## Crystals that contain tantalum: maximum zone-centre phonon frequency without LO shift and product of resistivity and mean free path

For 8 crystals that contain tantalum, the table gives the maximum zone-centre phonon frequency without LO shift and product of resistivity and mean free path as calculated with r2SCAN in the unnamed code.

| crystal | structure | max. phonon at Γ, no LO shift (cm⁻¹) | resistivity × mean free path (×10⁻¹⁶ Ω m²) |
|---|---|---|---|
| TaBe2 | cubic Laves | 657 | 16.5 |
| TaSi2 | I4/mmm | 349 | 12.8 |
| TaNb | CsCl type | 193 | 4.1 |
| TaNb2 | cubic Laves | 352 | 13.0 |
| TaW2Mo | P4/mmm | 234 | 10.5 |
| TiTaN2 | P-3m1 | 517 | 9.6 |
| Ta2Re3 | R-3m | 201 | 9.2 |
| TaW2Mo | P4mm | 252 | 8.9 |

TaBe2 shows the highest maximum zone-centre phonon frequency without LO shift in the table, at 657 cm⁻¹, while TaNb has the lowest, at 193 cm⁻¹. The table shows a tendency for product of resistivity and mean free path and maximum zone-centre phonon frequency without LO shift to rise together. One departure is seen for TaSi2, whose product of resistivity and mean free path of 12.8 ×10⁻¹⁶ Ω m² is larger than the 9.6 ×10⁻¹⁶ Ω m² of TiTaN2, while its maximum zone-centre phonon frequency without LO shift of 349 cm⁻¹ is lower than the 517 cm⁻¹ of TiTaN2.